### Mean nearest-neighbour distance, density and formation energy computed for a set of crystals of space group C2/m

Below are the calculated mean nearest-neighbour distance, density and formation energy of 14 crystals of space group C2/m. The calculations used MACE-MPA-0 as implemented in MACE.

```
crystal     mean nearest-neighbour distance (Å)  density (g/cm³)  formation energy (eV/atom)
Al6Ag                                     2.819              3.8                       0.018
Nb3Co8                                    2.554              9.0                      -0.058
GaAuTe2                                   2.911              8.6                      -0.155
Ta3AlCo8                                  2.480             11.6                      -0.268
CaYAgGe                                   2.892              5.1                      -0.505
NaCu7O4                                   1.881              5.3                      -0.615
SrHfNi4Si4                                2.418              6.8                      -0.627
Sc3AlGa2N6                                2.105              5.0                      -1.096
NaBiO2                                    2.198              6.1                      -1.409
LaLuTl2S4                                 2.839              6.3                      -1.498
Ga2In2GeO8                                1.902              5.6                      -1.848
Mg3ZnO4                                   2.127              4.3                      -2.488
Zr2TiGeO8                                 1.970              5.1                      -2.925
Zr2Al2O7                                  1.823              4.0                      -3.168
```

Crystals with a higher formation energy tend to have a larger mean nearest-neighbour distance as well, though not in every case. The tendency does not hold for NaCu7O4 and LaLuTl2S4. Although the formation energy of NaCu7O4 is higher (-0.615 eV/atom compared with -1.498 eV/atom), its mean nearest-neighbour distance of 1.881 Å is smaller than the 2.839 Å of LaLuTl2S4. The highest formation energy in the table belongs to Al6Ag (0.018 eV/atom), the lowest to Zr2Al2O7 (-3.168 eV/atom). With formation energies of -0.615 eV/atom and -0.627 eV/atom, NaCu7O4 and SrHfNi4Si4 are almost alike in this respect, but the mean nearest-neighbour distance is 1.881 Å for NaCu7O4 and 2.418 Å for SrHfNi4Si4.